### Data set: density of states near the Fermi level and Fermi velocity of crystals with the bcc structure

This data set lists the density of states near the Fermi level and Fermi velocity of 19 crystals with the bcc structure, all calculated with PBE in Elk. Structural relaxation was done in a separate, earlier step with PBEsol, and the values here were computed on the resulting structures.

| crystal | DOS within 0.2 eV of the Fermi level (states/eV per atom) | mean Fermi velocity (×10⁵ m/s) |
|---|---|---|
| Sc | 2.50 | 2.336 |
| Sr | 1.14 | 2.880 |
| Mn | 1.98 | 2.935 |
| Ti | 2.17 | 3.124 |
| Ru | 1.91 | 3.795 |
| V | 1.71 | 4.082 |
| Hf | 1.75 | 4.176 |
| Cs | 1.28 | 5.287 |
| Cr | 0.68 | 5.439 |
| Nb | 1.47 | 5.747 |
| Ta | 1.30 | 6.113 |
| Rb | 0.89 | 7.300 |
| K | 0.73 | 8.378 |
| Cu | 0.31 | 10.800 |
| Mg | 0.42 | 11.287 |
| Pb | 0.57 | 13.412 |
| Ag | 0.28 | 13.788 |
| In | 0.46 | 15.142 |
| Ga | 0.40 | 16.320 |

The Fermi velocity ranges from 2.336 ×10⁵ m/s for Sc up to 16.320 ×10⁵ m/s for Ga. As a rule, though not without exceptions, the crystals whose Fermi velocity is higher are those whose density of states near the Fermi level is lower. One departure from this trend is Hf: its Fermi velocity of 4.176 ×10⁵ m/s is higher than that of Sr (2.880 ×10⁵ m/s), yet its density of states near the Fermi level, 1.75 states/eV per atom, is higher than the 1.14 states/eV per atom of Sr.